### Calculated Young's modulus, volume per atom and density of crystals of space group Cm

Calculations with PET-OMat-S, run in UPET, supplied the Young's modulus, volume per atom and density of the 6 crystals of space group Cm collected in the table below. Unlike the other columns, the mean atomic mass needs no calculation of this kind, since it comes straight from the formula.

```
crystal	Young's modulus (GPa)	volume per atom (Å³)	mean atomic mass (u)	density (g/cm³)
Mn2ZnCd3O6	66.70	15.2	50.71	5.53
Mg3SnPb2Se3S3	69.95	23.6	78.26	5.50
ScAl2Ga2InN6	199.80	12.5	36.44	4.83
In5BP6	95.16	23.3	64.23	4.58
Al4BiSb3	64.46	31.1	85.27	4.56
Al6SbN5	159.91	13.0	29.47	3.76
```

As a rule, crystals with a higher Young's modulus here have a smaller volume per atom, though the pattern is not without exceptions. The trend does not always hold. Mg3SnPb2Se3S3 has a higher Young's modulus than Mn2ZnCd3O6 (69.95 GPa against 66.70 GPa), yet its volume per atom is larger: 23.6 Å³ compared with 15.2 Å³. Of all the crystals listed, ScAl2Ga2InN6 has the highest Young's modulus, namely 199.80 GPa, and Al4BiSb3 the lowest, namely 64.46 GPa.